### Maximum zone-centre phonon frequency without LO shift, elastic constant C11 and mean nearest-neighbour distance for a set of crystals that contain chromium

The following table gives calculated values of maximum zone-centre phonon frequency without LO shift, elastic constant C11 and mean nearest-neighbour distance for 10 crystals that contain chromium. All values were obtained with PET-OMat-S in UPET.

| crystal | max. phonon at Γ, no LO shift (cm⁻¹) | C11 (GPa) | mean nearest-neighbour distance (Å) |
|---|---|---|---|
| TaNb2Cr3C6 (P-6) | 756.6 | 373 | 1.982 |
| Nb4CrC2N3 (P-6m2) | 675.7 | 548 | 2.196 |
| HfCrWC3 (P3m1) | 647.1 | 473 | 2.152 |
| CrCoO3 (R3c) | 625.6 | 341 | 1.936 |
| CrFeN2 (P-4m2) | 551.0 | 270 | 1.856 |
| Cr3Ge2 (P-6m2) | 326.6 | 212 | 2.359 |
| VCr (CsCl type) | 313.3 | 342 | 2.524 |
| LaSmCrGa6 (F-43m) | 236.8 | 149 | 2.657 |
| CrSn2 (P6_222) | 193.9 | 90 | 2.885 |
| CrCdTeSe (R3m) | 184.6 | 60 | 2.641 |

Nb4CrC2N3 stands at the upper end of the range, with an elastic constant C11 of 548 GPa, and CrCdTeSe at the lower end, with 60 GPa. A higher maximum zone-centre phonon frequency without LO shift is, for the most part, accompanied by a higher elastic constant C11. One departure concerns CrFeN2 and VCr. With a maximum zone-centre phonon frequency without LO shift of 551.0 cm⁻¹, CrFeN2 exceeds VCr (313.3 cm⁻¹), while its elastic constant C11, at 270 GPa, is lower than that of VCr, at 342 GPa. The mean elastic constant C11 is 465 GPa among the 3 crystals that contain carbon and 209 GPa among those that do not.

Calculations such as these do not indicate whether all of the crystals can be made. Certain of them exist solely on paper.